### Calculated Young's modulus and density of crystals of space group Pc

Using UPET at the PET-OMat-S level, we calculated the Young's modulus and density of 15 crystals of space group Pc. The table summarizes the results. Unlike the other columns, the mean atomic mass comes directly from the formula, not from the calculations.

```
crystal      Young's modulus (GPa)  density (g/cm³)  mean atomic mass (u)
CsRbBr8                       5.76             3.44                  85.8
La2ZnAg2Sn                   49.33             7.38                 112.9
La2ZnCu2Sn                   51.74             7.04                  98.2
In4SbAs3                     59.01             5.34                 100.7
ZnSiSbAs                     82.66             4.80                  72.5
CeYZn2Cu2P4                 101.59             5.57                  61.1
Nb4Bi2SbAs                  135.38             9.46                 123.3
ZrVO4                       218.67             5.15                  34.4
Ti3MoN2                     224.99             5.92                  44.6
Mg2SiGeN4                   236.45             3.72                  25.7
HfVO4                       240.68             7.44                  48.9
TiVO4                       244.89             4.27                  27.1
ZrWO4                       248.72             7.93                  56.5
Fe3CoB4                     338.66             7.05                  33.7
Zr2TaNbC2N2                 371.15             8.93                  63.5
```

A higher Young's modulus mostly goes with a lower mean atomic mass. Zr2TaNbC2N2 departs from this trend: its Young's modulus of 371.15 GPa exceeds the 218.67 GPa of ZrVO4, yet its mean atomic mass of 63.5 u is higher than the 34.4 u of ZrVO4.